**Calculated Young's modulus and density of crystals that contain zirconium**

For 6 crystals that contain zirconium, the table gives the Young's modulus and density as HSE06+D3 calculations in VASP yield them. Unlike the other columns, the mean atomic mass needs no calculation, since the formula fixes it.

\begin{tabular}{lrrrr}
\hline
crystal & structure & Young's modulus (GPa) & mean atomic mass (u) & density (g/cm³) \\
\hline
ZrSe2 & CdI2 type & 47 & 83.1 & 5.3 \\
Zr2Se3S & P-3m1 & 47 & 75.2 & 4.9 \\
ZrSeS & P2/m & 48 & 67.4 & 4.5 \\
ZrMo2O8 & P-3m1 & 48 & 37.4 & 3.8 \\
Zr2SeS3 & P-3m1 & 49 & 59.6 & 4.1 \\
ZrS2 & CdI2 type & 51 & 51.8 & 3.7 \\
\hline
\end{tabular}

On the whole, the Young's modulus falls as the density rises: where the density is higher, the Young's modulus is mostly lower. One exception involves Zr2SeS3 and ZrMo2O8. Although Zr2SeS3 has the higher density, with 4.1 g/cm³ against 3.8 g/cm³, its Young's modulus of 49 GPa is higher than that of ZrMo2O8, 48 GPa.